## Calculated effective electron mass and effective hole mass of crystals of three elements

Listed below are 10 crystals of three elements together with their effective electron mass and effective hole mass. These values were obtained from calculations with GLLB-SC performed in GPAW. Before these calculations, the structures were relaxed with PBE. The column for the mean atomic mass was determined by the formula of each compound, not by the calculations.

| crystal | structure | electron mass (mₑ) | mean atomic mass (u) | hole mass (mₑ) |
|---|---|---|---|---|
| AgAuF4 | I4/mcm | 2.361 | 63 | 2.350 |
| BiVO4 | I4_1/amd | 1.543 | 54 | 0.884 |
| MoTeBr | F-43m | 0.874 | 101 | 3.431 |
| Rb2TeCl6 | Fm-3m | 0.791 | 57 | 2.653 |
| BaClF | P4/nmm | 0.578 | 64 | 1.804 |
| HfSn3O8 | C2/m | 0.323 | 55 | 1.753 |
| Cu2HgI4 | I-42m | 0.273 | 119 | 0.504 |
| GeSnO4 | Pmn2_1 | 0.233 | 43 | 1.711 |
| Ge2Bi2Te5 | Cm | 0.118 | 133 | 0.277 |
| Zn3Te2Se | Cmc2_1 | 0.103 | 88 | 0.256 |

Of the crystals in the table, MoTeBr had the largest effective hole mass, at 3.431 mₑ, and Zn3Te2Se the smallest, at 0.256 mₑ. A tendency was apparent for the effective hole mass to be larger in crystals whose effective electron mass was larger. An exception to this tendency was BiVO4: its effective electron mass was larger than that of BaClF (1.543 mₑ against 0.578 mₑ), yet its effective hole mass was smaller (0.884 mₑ against 1.804 mₑ).